### Point defects in crystals that contain fluorine, computed substitution energy and distance to the site's neighbours

For 10 point defects in crystals that contain fluorine, substitution energy and distance to the site's neighbours were calculated with SevenNet-0, using SevenNet. The results are tabulated below.

| crystal | crystal structure | defect | substitution energy (eV) | mean distance to neighbours (Å) |
|---|---|---|---|---|
| CsCdF3 | cubic perovskite | Rb-doped, cell of 40 atoms | 0.0 | 3.19 |
| CaF2 | fluorite | S-doped, cell of 48 atoms | 5.8 | 2.60 |
| Li6ClF5 | P2/m | S-doped, cell of 24 atoms | 5.0 | 2.41 |
| KAuF4 | I4/mcm | Se-doped, cell of 24 atoms | 2.8 | 2.32 |
| InF3 | R-3c | Cd-doped, cell of 32 atoms | 3.5 | 2.23 |
| BaMgCl2F2 | Cm | O-doped, cell of 24 atoms | 1.9 | 2.01 |
| MgZnF4 | Cmmm | Ga-doped, −2% biaxial strain in the (001) plane, cell of 24 atoms | 0.6 | 1.98 |
| CaCuF4 | I4/mcm | O-doped, cell of 24 atoms | 2.7 | 1.84 |
| Cs3AlF6 | Fm-3m | H-doped, cell of 40 atoms | 4.9 | 1.76 |
| KBe2BO3F2 | R32 | Si-doped, cell of 36 atoms | 1.9 | 1.63 |

In this set, substitution energy does not follow distance to the site's neighbours in any clear way. At the top of the substitution energy range is S-doped CaF2 with 5.8 eV. At the bottom is Rb-doped CsCdF3 with 0.0 eV. Defects here carry no charge. Energies are given for atoms exchanged with the pure elements.